Calculated values of density, mean nearest-neighbour distance and net spin moment per atom are given for 7 crystals of space group P4_2/mnm. All calculations were carried out in the unnamed code at the r2SCAN level.

```
crystal  density (g/cm³)  mean nearest-neighbour distance (Å)  net moment per atom (μB)
FeF2               4.326                                 1.98                       0.0
VO2                4.722                                 1.91                       0.3
MnF2               3.956                                 2.09                       0.0
NiF2               4.853                                 1.99                       0.0
CoF2               4.647                                 2.00                       0.0
MoO2               6.204                                 2.00                       0.7
V2WO6              6.696                                 1.94                       0.4
```

The densities range from 3.956 g/cm³ for MnF2 to 6.696 g/cm³ for V2WO6. The net spin moments per atom roughly follow the densities, with the larger net spin moments per atom found mostly among the crystals of higher density. This does not hold for NiF2 compared with VO2. With a higher density, 4.853 g/cm³ versus 4.722 g/cm³, NiF2 nonetheless has a smaller net spin moment per atom, 0.0 μB versus 0.3 μB. A mean density of 5.874 g/cm³ is obtained for the 3 crystals that contain oxygen, compared with 4.446 g/cm³ for the others.